### Films that contain tellurium: electron affinity, minimum direct gap and ionisation energy

For 7 films that contain tellurium, the table reports the electron affinity, minimum direct gap and ionisation energy, computed at the r2SCAN level in VASP. Before the present calculations, each structure was relaxed with PBE.

| crystal | crystal structure | film | electron affinity (eV) | minimum direct gap (eV) | ionisation energy (eV) |
|---|---|---|---|---|---|
| Na2Te(010) | Pnma | 9.6 Å | 2.2 | 2.196 | 4.4 |
| Ge3TeSeS(010) | Cm | 6.0 Å | 4.4 | 1.011 | 5.2 |
| Pb3TeSe2(010) | C2/m | 13.4 Å | 3.9 | 1.001 | 4.9 |
| CdTe(11-20) | wurtzite | 11.6 Å | 3.8 | 1.832 | 5.6 |
| GeTe(11-20) | R3m | 8.4 Å | 4.1 | 0.913 | 4.9 |
| Pb2TeSe(11-20) | R-3m | 4.5 Å | 3.4 | 1.664 | 5.0 |
| Cd3TeSeS(100) | Imm2 | 4.4 Å | 3.6 | 1.968 | 5.6 |

Of the crystals listed, Na2Te(010) has the largest minimum direct gap (2.196 eV) and GeTe(11-20) the smallest (0.913 eV). Across the table, the minimum direct gap mostly falls as the electron affinity rises, though not in every case. The tendency does not hold for Ge3TeSeS(010) and Pb3TeSe2(010). Although the electron affinity of Ge3TeSeS(010) is larger (4.4 eV compared with 3.9 eV), its minimum direct gap, 1.011 eV, is larger than that of Pb3TeSe2(010), 1.001 eV.